**Calculated formation energy, Young's modulus, Poisson's ratio and elastic constant C11 of crystals of two elements**

The formation energy, Young's modulus, Poisson's ratio and elastic constant C11 were calculated for 13 crystals of two elements. The method is PBEsol. The program is VASP 6.6.1.

| crystal | structure | formation energy (eV/atom) | Young's modulus (GPa) | Poisson's ratio | C11 (GPa) |
|---|---|---|---|---|---|
| TiNb | CsCl type | 0.0705 | 23 | 0.4734 | 173.9 |
| ZnS | P4_2/mnm | −0.7642 | 47 | 0.3899 | 77.0 |
| InSb | wurtzite | −0.0661 | 52 | 0.2962 | 71.8 |
| MgAu3 | Cu3Au type | −0.4047 | 82 | 0.3987 | 160.7 |
| SiSn2 | I4_1/amd | 0.1453 | 91 | 0.2691 | 122.0 |
| CuAu3 | Cu3Au type | −0.0288 | 102 | 0.4020 | 203.4 |
| Al3Pt | Pm-3n | −0.5277 | 131 | 0.3412 | 181.3 |
| YNi2 | cubic Laves | −0.4393 | 140 | 0.3243 | 185.8 |
| YAl3 | Cu3Au type | −0.4502 | 155 | 0.1820 | 165.0 |
| Cu7W | Fm-3m | 0.3387 | 160 | 0.3510 | 219.8 |
| TiAl3 | Cu3Au type | −0.3830 | 183 | 0.2273 | 196.7 |
| Hf2Ge | I4/mcm | −0.7214 | 245 | 0.2177 | 261.7 |
| TiIr7 | Fm-3m | −0.3816 | 571 | 0.2356 | 586.7 |

The Poisson's ratio and the Young's modulus tend to move in opposite directions. A higher Poisson's ratio mostly goes with a lower Young's modulus. Compare Cu7W and SiSn2. Cu7W has a higher Poisson's ratio, 0.3510 against 0.2691. Yet its Young's modulus is higher, 160 GPa against 91 GPa. The Poisson's ratio ranges from 0.1820 for YAl3 to 0.4734 for TiNb. Among the crystals, 3 contain aluminium. On average, their Poisson's ratio is 0.2502. The remaining crystals average 0.3358.